The entries in the table are the band gaps of 9 crystals of three elements, computed with PBE in GPAW. These calculations start from structures relaxed with PBEsol, not with the method used for the properties themselves. The mean atomic mass is simply obtained from the formula, whereas the other values come from the calculations.

```
crystal	band gap (eV)	mean atomic mass (u)
CdAl2O4 (R3m)	2.38	32.91
AlGa2N3 (I-4m2)	2.54	34.74
Si3PbO8 (C2)	1.99	34.95
Co4NiSi10 (Immm)	0.00	38.35
TaNbO5 (P2_1/m)	2.17	50.55
HfSn3O8 (C2/m)	2.02	55.22
Fe2AsI (P-6m2)	0.00	78.38
LaMgAg2 (Heusler)	0.00	94.74
Fe2PdPt (Pmmm)	0.00	103.30
```

On the whole, the band gap is smaller where the mean atomic mass is higher. An exception is found in TaNbO5 and Si3PbO8, where the crystal with the higher mean atomic mass, TaNbO5 (50.55 u against 34.95 u), has the larger band gap, 2.17 eV against 1.99 eV. Another case of this kind is HfSn3O8 compared with Co4NiSi10. Although the mean atomic mass of HfSn3O8 (55.22 u) is higher than that of Co4NiSi10 (38.35 u), the band gap of HfSn3O8 (2.02 eV) is larger than that of Co4NiSi10 (0.00 eV). Among the entries, 4 crystals contain oxygen. Their band gap averages 2.14 eV, while the others average 0.51 eV.